Computed minimum direct gap, formation energy, density and mean nearest-neighbour distance of crystals of space group P4/mmm

Below you will find minimum direct gap, formation energy, density and mean nearest-neighbour distance of 11 crystals of space group P4/mmm. The numbers come from PBE calculations run in VASP.

```
crystal     minimum direct gap (eV)  formation energy (eV/atom)  density (g/cm³)  mean nearest-neighbour distance (Å)
CsSnIBrCl                       0.4                       −1.27            3.869                                 3.15
Cs2BaPbCl6                      2.9                       −1.91            3.325                                 3.14
Rb2LiBiCl6                      1.5                       −1.54            3.080                                 2.82
BaSrO2                          2.3                       −2.56            5.320                                 2.71
BaSrH4                          1.0                       −0.48            3.320                                 2.62
BaZr2SnO6                       3.1                       −2.82            5.966                                 2.27
CsYZr2O6                        2.9                       −3.03            5.745                                 2.23
Sr3Hf2SnO9                      3.1                       −2.98            6.936                                 2.23
LaLuSc2O6                       2.7                       −3.14            6.316                                 2.18
Na2Hf2O5                        2.5                       −2.80            6.232                                 2.17
CsLuTi2O6                       1.7                       −2.81            6.728                                 2.11
```

BaSrH4 comes out on top for formation energy with −0.48 eV/atom, while LaLuSc2O6 sits at the bottom with −3.14 eV/atom. In most cases a higher density goes along with a lower formation energy. CsLuTi2O6 and CsYZr2O6 are a case where it does not hold. CsLuTi2O6 has 6.728 g/cm³ for density and CsYZr2O6 has 5.745 g/cm³, yet the formation energy of CsLuTi2O6 is higher, at −2.81 eV/atom against −3.03 eV/atom. Expect the PBE densities to run slightly low, since volumes from PBE are usually slightly larger than measured. As usual with this kind of calculation, it is not clear that every crystal here can be made. Some exist only on paper.